Table of lattice parameter a, longitudinal speed of sound, Debye temperature and band gap for crystals of space group P2/c

For 12 crystals of space group P2/c, the lattice parameter a, longitudinal speed of sound, Debye temperature and band gap were calculated with PBEsol in the unnamed plane-wave code and are given in the table.

```
crystal,a (Å),longitudinal speed of sound (km/s),elastic Debye temperature (K),band gap (eV)
TaGaO4,4.5975,6.350,500,3.5
NbGaO4,4.6091,7.226,554,3.1
ScTaO4,4.7973,6.380,482,4.1
ScNbO4,4.8077,7.346,543,3.5
TaInO4,4.8373,5.776,427,3.6
NbTlO4,4.9831,5.122,350,2.2
LuNbO4,5.0389,5.684,431,3.4
YNbO4,5.0899,6.694,510,3.4
LaNbO4,5.2768,6.069,434,3.4
LaTaO4,5.2951,5.427,395,3.9
MgWS4,5.6382,4.419,242,0.0
AlGaCu2O4,5.9136,6.861,541,1.4
```

Crystals with a higher Debye temperature tend to have a higher longitudinal speed of sound. TaGaO4 and ScTaO4 are one exception to this tendency: TaGaO4 has the higher Debye temperature (500 K against 482 K), yet its longitudinal speed of sound is lower (6.350 km/s against 6.380 km/s).